For 9 crystals of space group Fd-3m, the table gives the volume per atom, shear modulus and bulk modulus. The values come from calculations with PET-OMAD-S, carried out in UPET 0.3.1.

```
crystal	volume per atom (Å³)	shear modulus (GPa)	bulk modulus (GPa)
SnS2	22.9	29.33	41.3
TaW	16.5	67.26	234.3
CsW2N6	16.9	31.61	86.5
ZrS2	22.6	27.79	43.0
NbVC2	9.9	155.92	284.7
Ni3S4	14.3	50.10	138.9
LiCd	18.0	17.38	41.7
Ti2C	13.0	85.12	137.6
Ge3As4	22.1	13.02	65.9
```

The volume per atom and the shear modulus broadly run in opposite directions. SnS2 and LiCd form an exception. The volume per atom of SnS2 (22.9 Å³) is larger than that of LiCd (18.0 Å³). Even so, the shear modulus of SnS2 (29.33 GPa) is higher than that of LiCd (17.38 GPa).